This table covers 12 crystals that contain silver and gives mean nearest-neighbour distance, density and minimum direct gap for each. The values come from LDA calculations run in SIESTA 5.4.2.

| crystal | mean nearest-neighbour distance (Å) | density (g/cm³) | minimum direct gap (eV) |
|---|---|---|---|
| YAgO2 (P6_3/mmc) | 2.08 | 6.0 | 2.9 |
| ScAgSeS (Cc) | 2.45 | 4.6 | 1.9 |
| NaNb2AgO6 (R3) | 2.00 | 5.9 | 1.7 |
| GaAg2BiO4 (P-3m1) | 2.08 | 8.1 | 1.6 |
| AgBiO2 (P6_3/mmc) | 2.11 | 8.1 | 1.6 |
| ZnAgF3 (Pnma) | 2.07 | 6.5 | 1.3 |
| AgTcO4 (I4_1/a) | 1.85 | 6.0 | 1.2 |
| Ag2ICl (P3m1) | 2.58 | 5.6 | 0.8 |
| CsRbInAgCl6 (F-43m) | 2.73 | 4.2 | 0.6 |
| InAgPBr (I2_12_12_1) | 2.51 | 5.2 | 0.5 |
| AgSbSe2 (P3m1) | 2.60 | 5.7 | 0.4 |
| In2CuAgS4 (I-4) | 2.34 | 5.0 | 0.2 |

Crystals with a higher density tend to have a smaller mean nearest-neighbour distance. Compare AgBiO2 with NaNb2AgO6. The density is 8.1 g/cm³ for AgBiO2 and 5.9 g/cm³ for NaNb2AgO6. The mean nearest-neighbour distance is 2.11 Å and 2.00 Å. So AgBiO2 has the higher density and yet the larger mean nearest-neighbour distance. The largest mean nearest-neighbour distance belongs to CsRbInAgCl6 (2.73 Å), and the smallest mean nearest-neighbour distance to AgTcO4 (1.85 Å).